With PBE+D3(BJ) in VASP, the minimum optical phonon frequency, mean nearest-neighbour distance, maximum zone-centre phonon frequency without LO shift and formation energy were calculated for 13 crystals of space group R3m. The table collects the results.

| crystal | min. optical phonon at Γ (cm⁻¹) | mean nearest-neighbour distance (Å) | max. phonon at Γ, no LO shift (cm⁻¹) | formation energy (eV/atom) |
|---|---|---|---|---|
| CdPbTe2 | 19.04 | 2.897 | 170 | −0.135 |
| SnPbSb2 | 21.71 | 2.863 | 194 | 0.181 |
| LiGaNCl | 34.69 | 2.125 | 555 | −0.918 |
| WPBr | 153.38 | 2.496 | 398 | −0.168 |
| MoTeSe | 138.38 | 2.596 | 318 | −0.453 |
| ZnSnTe2 | 30.50 | 2.706 | 198 | −0.199 |
| ZnCdAsCl | −56.41 | 2.489 | 251 | −0.267 |
| InBiPCl | 56.63 | 2.866 | 252 | −0.370 |
| SnPbBiP | 27.18 | 2.671 | 342 | 0.174 |
| Mg2AsBr | 46.51 | 2.552 | 340 | −0.747 |
| NbBiC2 | 65.66 | 2.121 | 704 | 0.769 |
| AgBiSbI | 49.82 | 2.974 | 152 | −0.174 |
| TaSbC2 | 70.26 | 2.095 | 723 | 0.607 |

On the whole, mean nearest-neighbour distance and maximum zone-centre phonon frequency without LO shift move in opposite directions: where the mean nearest-neighbour distance is larger, the maximum zone-centre phonon frequency without LO shift tends to be lower. Not every pair follows this. SnPbBiP has a larger mean nearest-neighbour distance than ZnCdAsCl, 2.671 Å against 2.489 Å, yet its maximum zone-centre phonon frequency without LO shift is higher: 342 cm⁻¹ against 251 cm⁻¹.

InBiPCl and ZnSnTe2 form a further exception. The mean nearest-neighbour distance of InBiPCl, 2.866 Å, is larger than the 2.706 Å of ZnSnTe2, whereas the maximum zone-centre phonon frequency without LO shift of InBiPCl, 252 cm⁻¹, is higher than the 198 cm⁻¹ of ZnSnTe2. At the top end of the mean nearest-neighbour distance range stands AgBiSbI with 2.974 Å. The bottom end is TaSbC2 with 2.095 Å.

In the phonon table, negative frequencies stand for imaginary ones. An imaginary frequency means the structure is not stable in this form.